This table collects calculated bulk moduli for 7 crystals of space group Pm-3n, obtained with LDA as implemented in the unnamed plane-wave code. Mean atomic masses were obtained from the formulas, not from the calculations.

| crystal | mean atomic mass (u) | bulk modulus (GPa) |
|---|---|---|
| Cr3Ru | 64.3 | 308 |
| Nb3Si | 76.7 | 204 |
| Mo3Ge | 90.1 | 269 |
| Nb3Ir | 117.7 | 250 |
| Nb3Au | 118.9 | 212 |
| Ta3Sn | 165.4 | 203 |
| W | 183.8 | 330 |

The bulk modulus ranges from 203 GPa for Ta3Sn to 330 GPa for W. Sorting the entries by bulk modulus gives no recognizable pattern in the mean atomic mass.

Split by whether they contain niobium, the crystals give mean values of bulk modulus of 222 GPa for the 3 that do and 278 GPa for those that do not. Although the bulk modulus of Nb3Si (204 GPa) is close to that of Ta3Sn (203 GPa), their mean atomic mass differs clearly, at 76.7 u and 165.4 u.